Crystals that contain zinc: maximum zone-centre phonon frequency without LO shift and longitudinal speed of sound

We calculated the maximum zone-centre phonon frequency without LO shift and longitudinal speed of sound for 15 crystals that contain zinc with PET-OMat-S in UPET, and the results are listed below. One column is different from the rest: the mean atomic mass follows from the formula and is not a calculated result.

| crystal | structure | max. phonon at Γ, no LO shift (cm⁻¹) | mean atomic mass (u) | longitudinal speed of sound (km/s) |
|---|---|---|---|---|
| Zn2SiGeN4 | Pc | 839.4 | 35.94 | 7.65 |
| ZnSiS3 | R3c | 386.3 | 37.93 | 5.76 |
| MgZnCd2O4 | Amm2 | 493.0 | 47.31 | 5.20 |
| ZnAl4As4Se | R3m | 379.9 | 55.20 | 5.41 |
| MgZnCd2S4 | Pm | 322.9 | 55.34 | 4.65 |
| MgZnCd2S4 | P3m1 | 354.6 | 55.34 | 4.62 |
| ZnCr4Ga | P4/nmm | 291.0 | 57.18 | 4.83 |
| BaZn2B2 | I4/mmm | 422.2 | 57.94 | 4.46 |
| ZnBeTeS | Cm | 519.8 | 58.51 | 4.86 |
| Zn5HgS6 | P3m1 | 332.4 | 59.99 | 4.75 |
| NbZn3 | Cu3Au type | 234.4 | 72.26 | 5.27 |
| Zn8Te3Se4S | P3m1 | 298.0 | 78.36 | 3.99 |
| ZnNiSn2 | P-3m1 | 222.2 | 90.37 | 3.90 |
| ZnHg3Se3S | R3m | 250.8 | 117.02 | 3.12 |
| ZnIr3N | Pm-3m | 285.1 | 131.21 | 4.48 |

As a general tendency, the mean atomic mass is lower where the longitudinal speed of sound is higher. NbZn3 and MgZnCd2S4 (P3m1) go against this. With 5.27 km/s, NbZn3 has the higher longitudinal speed of sound (for MgZnCd2S4 (P3m1) it is 4.62 km/s), but the mean atomic mass of NbZn3, 72.26 u, is higher than that of MgZnCd2S4 (P3m1), 55.34 u. The highest longitudinal speed of sound belongs to Zn2SiGeN4 (7.65 km/s), and the lowest to ZnHg3Se3S (3.12 km/s). BaZn2B2 and ZnIr3N have nearly the same longitudinal speed of sound (4.46 km/s and 4.48 km/s), but clearly different values of the mean atomic mass: 57.94 u and 131.21 u.